The table holds calculated maximum atomic spin moment and gap between filled and empty levels for 8 point defects in crystals that contain tin. All runs used mBJ in VASP. All calculations start from structures relaxed with r2SCAN.

```
crystal	crystal structure	defect	max. spin moment of an atom (μB)	gap between filled and empty levels (eV)
Si3Sn3N8	Pm	Al-doped, cell of 28 atoms	0.36	0.000
Sn3N4	Fd-3m	Sn vacancy (4-fold site), cell of 27 atoms	0.62	0.346
Ge2SnN4	P2_1/m	Al-doped, cell of 28 atoms	0.56	0.310
MgSnP2	I-42d	Mg vacancy, cell of 31 atoms	0.23	0.000
SnO2	I4_1/amd	P-doped, cell of 30 atoms	0.48	2.227
Si2Ge3SnN8	Pm	Al-doped, cell of 28 atoms	0.23	0.000
Si5SnN8	Pm	4.17% O	0.33	0.811
GeSnO4	Cmmm	25% Ta	0.69	0.000
```

The maximum atomic spin moment does not follow the gap between filled and empty levels in any clear way here.